Films with (110) faces, minimum direct gap and ionisation energy

The table below lists 19 films with (110) faces with their minimum direct gap and ionisation energy. All values were calculated with PBEsol in VASP.

| crystal | crystal structure | film | minimum direct gap (eV) | ionisation energy (eV) |
|---|---|---|---|---|
| YSc4GaN6(110) | – | 9 Å, Ga at the surface | 0.3 | 4.378 |
| Sc4AlN5(110) | I4/mmm | 6.6 Å | 0.4 | 3.593 |
| Sn(110) | diamond | 9.2 Å, H-capped | 0.6 | 4.500 |
| Hg2TeSe(110) | Pmc2_1 | 7.8 Å | 0.6 | 5.081 |
| InCuSe2(110) | I-42d | 8.2 Å | 0.7 | 5.064 |
| Ge(110) | diamond | 12.1 Å, H-capped | 0.9 | 4.293 |
| PbTe(110) | rock salt | 9.2 Å | 0.9 | 4.732 |
| AgI(110) | rock salt | 8.5 Å | 1.0 | 5.202 |
| Zn2CdO3(110) | I4/mmm | 4.5 Å | 1.3 | 5.079 |
| GaP(110) | zinc blende | 21.1 Å | 1.6 | 5.281 |
| ZnTe(110) | zinc blende | 6.4 Å | 1.8 | 5.207 |
| BaO2(110) | I4/mmm | 16.0 Å | 2.1 | 3.210 |
| BeTe(110) | zinc blende | 9.9 Å | 2.2 | 5.285 |
| MgO(110) | rock salt | 14.9 Å | 2.2 | 4.677 |
| LiAgCl2(110) | P4/mmm | 5.3 Å | 2.7 | 5.412 |
| Sn2IF3(110) | Cmcm | 8.1 Å | 2.7 | 5.523 |
| ZrHfO4(110) | I4_1/a | 5.4 Å | 2.9 | 5.306 |
| HfTiO4(110) | I4_1/amd | 7.1 Å | 3.0 | 7.552 |
| RbBr(110) | rock salt | 19.4 Å | 3.8 | 5.491 |

In most cases, the crystal with the larger minimum direct gap also has the higher ionisation energy. An exception: BaO2(110) has a minimum direct gap of 2.1 eV and Hg2TeSe(110) one of 0.6 eV, so the minimum direct gap of BaO2(110) is larger. Even so, the ionisation energy of BaO2(110) (3.210 eV) is lower than that of Hg2TeSe(110) (5.081 eV). Likewise, MgO(110) does not follow the tendency when set beside AgI(110). Its minimum direct gap (2.2 eV) is larger than that of AgI(110) (1.0 eV), while its ionisation energy (4.677 eV) is lower than that of AgI(110) (5.202 eV). Of all crystals here, BaO2(110) comes out with the lowest ionisation energy, 3.210 eV. At the other end is HfTiO4(110), with 7.552 eV.